# Minimum direct gaps calculated for crystals that contain tin

The following table contains minimum direct gaps for 6 crystals that contain tin. The values were calculated with PySCF at the PBEsol+D3 level. The geometries used here had been relaxed with PBE+D3(BJ). Unlike the other values, the mean atomic mass follows from the chemical formula.

```
crystal  structure  mean atomic mass (u)  minimum direct gap (eV)
Sn2SeS3       P3m1                    69                      1.0
CdSnO2        P4mm                    66                      1.0
SnS2     CdI2 type                    61                      1.5
SnS2        P6_3mc                    61                      1.4
BaSnF4      P4/nmm                    55                      3.5
ZnSnO2        P4mm                    54                      1.7
```

The mean minimum direct gap amounts to 1.3 eV among the 3 crystals that contain sulfur and to 2.1 eV among the rest. The minimum direct gap is mostly smaller where the mean atomic mass is higher. An exception is formed by BaSnF4 and ZnSnO2: the mean atomic mass of BaSnF4 (55 u) is higher than that of ZnSnO2 (54 u), yet its minimum direct gap (3.5 eV) is larger than that of ZnSnO2 (1.7 eV).